# Net spin moment per atom and density of crystals of space group R-3m

We calculated the net spin moment per atom and density of 12 crystals of space group R-3m with LDA, running the calculations in VASP. The table gathers the results. Unlike the other values, the mean atomic mass is simply worked out from the formula of each crystal.

\begin{tabular}{lrrr}
\hline
crystal & net moment per atom (μB) & mean atomic mass (u) & density (g/cm³) \\
\hline
Li2FeNi3O8 & 0.013 & 26.70 & 5.0 \\
ZrCrN2 & 0.500 & 42.81 & 7.2 \\
CoRh & 0.678 & 80.92 & 11.4 \\
NaErS2 & 0.749 & 63.59 & 5.1 \\
NaCrO2 & 0.750 & 26.75 & 4.6 \\
CoNi3 & 0.823 & 58.75 & 9.7 \\
Fe2CO & 0.913 & 34.92 & 7.1 \\
CoPt & 1.022 & 127.01 & 16.5 \\
Mn2Co4SiSb & 1.174 & 61.93 & 9.0 \\
Mn2CO & 1.267 & 34.47 & 6.8 \\
Sm2YZn4Cd & 1.497 & 95.44 & 7.8 \\
Fe3Co & 2.065 & 56.62 & 9.0 \\
\hline
\end{tabular}

The highest density belongs to CoPt (16.5 g/cm³), the lowest to NaCrO2 (4.6 g/cm³). In this table, mean atomic mass and density tend to move in the same direction, with a higher mean atomic mass in most cases pairing with a higher density. The trend breaks for NaErS2 and ZrCrN2: NaErS2 has a higher mean atomic mass (63.59 u, against 42.81 u for ZrCrN2), but the density of NaErS2 is lower, at 5.1 g/cm³ against 7.2 g/cm³. Even with heavier atoms, NaErS2 ends up less dense than ZrCrN2. The larger volume per atom explains this fully, since it is 20.8 Å³ for NaErS2 and 9.8 Å³ for ZrCrN2. A second case worth looking at involves Sm2YZn4Cd and CoNi3. Here Sm2YZn4Cd has the higher mean atomic mass, with 95.44 u against 58.75 u for CoNi3. Its density, however, is lower, at 7.8 g/cm³ compared with 9.7 g/cm³ for CoNi3. It may seem odd that Sm2YZn4Cd is less dense than CoNi3 even though its atoms are heavier. The reason is that they take up more room, with a volume per atom of 20.4 Å³ against 10.0 Å³. If we take only the crystals that contain cobalt, there are 5 of them, and their mean density is 11.1 g/cm³. The remaining ones come to 6.2 g/cm³.

We cannot tell from these calculations whether all of the crystals can be made. Some of them exist only on paper.